Point defects in crystals that contain silicon: distance to the site's neighbours and change in volume per atom

Below are 11 point defects in crystals that contain silicon. For each one, the table shows the distance to the site's neighbours and change in volume per atom that come out of our PET-MAD-S 1.6 calculations in UPET.

| crystal | crystal structure | defect | mean distance to neighbours (Å) | change in volume (%) |
|---|---|---|---|---|
| Si2C | C2/m | 4.17% As | 2.06 | 0.775 |
| Si2GeSn | Pmm2 | 25% B, +1.5% biaxial strain in the (001) plane | 2.17 | −5.027 |
| WSiC2 | P3m1 | 25% P | 2.24 | 12.880 |
| Si5Ge | Cmc2_1 | 16.7% P | 2.34 | −0.833 |
| CoPdSi4 | P4/mmm | 25% Cu | 2.40 | 2.224 |
| SiGe15 | Pm | 6.67% P | 2.44 | −0.234 |
| CoSi | P2_13 | Ge-doped, cell of 32 atoms | 2.55 | 0.822 |
| WSi2 | P6_222 | 5.56% N | 2.61 | 0.304 |
| SiSn | Imm2 | 6.67% Ge, −1.2% biaxial strain in the (001) plane | 2.63 | 0.251 |
| BaNaLi4Si2 | Pmm2 | 6.25% Ga | 2.64 | −0.415 |
| SiGe | Cm | 4% Bi | 2.66 | 1.450 |

SiGe with 4% Bi has the largest distance to the site's neighbours in the table, 2.66 Å, and Si2C with 4.17% As has the smallest, 2.06 Å. Sorting by change in volume per atom doesn't sort the crystals by distance to the site's neighbours in any clear way.